### Elemental crystals: longitudinal speed of sound, Poisson's ratio, Debye temperature and volume per atom

Each of the 10 elemental crystals in the table was calculated with EAM in LAMMPS, and the columns give the longitudinal speed of sound, Poisson's ratio, Debye temperature and volume per atom that came out.

| crystal | structure | longitudinal speed of sound (km/s) | Poisson's ratio | elastic Debye temperature (K) | volume per atom (Å³) |
|---|---|---|---|---|---|
| Au | hcp | 3.3 | 0.419 | 160 | 17.03 |
| Mo | bcc | 6.5 | 0.295 | 463 | 15.63 |
| Mg | C2/m | 5.9 | 0.285 | 380 | 22.75 |
| Cu | fcc | 4.8 | 0.344 | 340 | 11.81 |
| Re | fcc | 5.3 | 0.310 | 377 | 14.79 |
| Ta | bcc | 4.1 | 0.342 | 258 | 18.01 |
| Ru | hcp | 7.6 | 0.316 | 551 | 13.58 |
| Fe | bcc | 5.9 | 0.292 | 466 | 11.77 |
| Ti | hcp | 6.3 | 0.309 | 421 | 17.67 |
| Zr | hcp | 4.6 | 0.356 | 255 | 23.40 |

In the Debye temperature column the two ends are Ru and Au: Ru has the highest Debye temperature with 551 K, and Au the lowest Debye temperature with 160 K. If you compare two crystals from the table, the one with the higher longitudinal speed of sound usually also has the higher Debye temperature. An example that breaks the trend is Ti, which has a higher longitudinal speed of sound than Fe (6.3 km/s and 5.9 km/s) but a Debye temperature that is lower (421 K and 466 K).